### Crystals that contain arsenic: density of states near the Fermi level, mean nearest-neighbour distance and density

The table lists the density of states near the Fermi level, mean nearest-neighbour distance and density of 19 crystals that contain arsenic, calculated with AM05 in SIESTA. The mean atomic mass column is taken from the formulas rather than computed.

| crystal | mean atomic mass (u) | DOS within 0.2 eV of the Fermi level (states/eV per atom) | mean nearest-neighbour distance (Å) | density (g/cm³) |
|---|---|---|---|---|
| GaIn3Bi3As (Pmm2) | 139.51 | 0.10 | 2.7908 | 6.692 |
| Re5As4 (I4/m) | 136.75 | 0.67 | 2.5099 | 13.783 |
| Ta5As4 (I4/m) | 133.83 | 0.34 | 2.6453 | 12.311 |
| Sn4As (I4/mmm) | 109.95 | 0.54 | 3.1328 | 7.261 |
| AuSbAsCl (R3m) | 107.28 | 0.66 | 2.7534 | 7.477 |
| SnAs (rock salt) | 96.82 | 0.32 | 2.8830 | 6.709 |
| GaInSbAs (R3m) | 95.31 | 0.06 | 2.6421 | 5.419 |
| Cd3AsP (Cmme) | 88.63 | 0.22 | 2.6762 | 5.979 |
| SnAs2Te2S2 (I-4m2) | 83.98 | 0.59 | 2.7112 | 5.606 |
| YAs (rock salt) | 81.91 | 0.12 | 2.8804 | 5.692 |
| LaFe2As2 (I4/mmm) | 80.09 | 0.71 | 2.4807 | 7.922 |
| Cd2AsF (P-6m2) | 79.69 | 0.11 | 2.5855 | 5.878 |
| InB4Sb4As (R3m) | 72.00 | 0.23 | 2.2901 | 5.905 |
| GaInAsN (R3m) | 68.37 | 0.09 | 2.1942 | 5.878 |
| MoSiAs (P4/nmm) | 66.32 | 0.57 | 2.5524 | 7.248 |
| Ga3As2N (P3m1) | 62.17 | 0.10 | 2.2184 | 5.378 |
| Ga5AsN4 (I-4m2) | 47.96 | 0.09 | 2.0292 | 5.925 |
| Al2Ga3As2N3 (R3m) | 45.50 | 0.14 | 2.0696 | 4.911 |
| AlAsN2 (P3m1) | 32.48 | 0.31 | 1.9417 | 3.909 |

In this set, the mean nearest-neighbour distance is largest for Sn4As (3.1328 Å) and smallest for AlAsN2 (1.9417 Å). Looking across the table, mean nearest-neighbour distance and mean atomic mass mostly move together, a larger mean nearest-neighbour distance usually meaning a higher mean atomic mass. YAs runs against this trend: its mean nearest-neighbour distance is larger than that of Re5As4 (2.8804 Å against 2.5099 Å), yet its mean atomic mass, at 81.91 u, is lower than the 136.75 u of Re5As4. Ta5As4 and Cd3AsP have nearly the same mean nearest-neighbour distance (2.6453 Å and 2.6762 Å) but clearly different mean atomic masses (133.83 u and 88.63 u).